We look at the band gaps of 10 crystals that contain lead. The numbers are calculated, not measured. The method is RPBE, and the program is VASP. Structure relaxation was done separately, with PBE. Note the difference in origin: the mean atomic mass is set by the formula, while the other values are calculated.

```
crystal       structure  band gap (eV)  mean atomic mass (u)
ScPb2SbO6          Imm2          2.897                    68
ScPb2AsO6          Imm2          2.577                    63
NbPb2SbO6          Amm2          1.700                    73
ScPb2BiO6          Imm2          1.520                    76
Pb5SeS4            C2/m          0.570                   124
PbSe          rock salt          0.526                   143
Ge3PbTe2SeS          Pm          0.475                    99
Si3Ge4Pb2C           Cm          0.000                    80
SnPbC2             P3m1          0.000                    87
LaPb3        Cu3Au type          0.000                   190
```

The series ScPb2AsO6 2.577 eV, ScPb2SbO6 2.897 eV, ScPb2BiO6 1.520 eV replaces one element by the next one down its group. The band gap shows no steady trend along it. Crystals with a larger band gap mostly have a lower mean atomic mass. This is a tendency, not a strict rule. An exception appears with Pb5SeS4 and Si3Ge4Pb2C. Of the two, Pb5SeS4 has the larger band gap: 0.570 eV versus 0.000 eV. Its mean atomic mass, however, is higher: 124 u versus 80 u.